# Computed band gap and mean nearest-neighbour distance: sheets that contain antimony

In this example we computed the band gap and mean nearest-neighbour distance of 9 sheets that contain antimony. Every calculation used PBE and was run in GPAW.

| crystal | band gap (eV) | mean nearest-neighbour distance (Å) |
|---|---|---|
| AuSb | 0.00 | 2.7369 |
| Cu2Sb2Se5 | 0.00 | 2.6888 |
| MnBiSbS4 | 0.59 | 2.6597 |
| InSb | 0.00 | 2.9775 |
| FeBiSbTe4 | 0.00 | 2.9379 |
| Bi2Sb2SeS5 | 0.77 | 2.7618 |
| AlBi2SbTe6 | 0.68 | 2.9276 |
| Sc3SbAs2Te6Se3 | 0.65 | 2.8199 |
| In2Sb2Te3Se3 | 0.36 | 2.8279 |

In this set of crystals, the band gap told us little about the mean nearest-neighbour distance. We saw no clear pattern between them. Looking down the mean nearest-neighbour distance column, we found the largest value for InSb (2.9775 Å) and the smallest for MnBiSbS4 (2.6597 Å).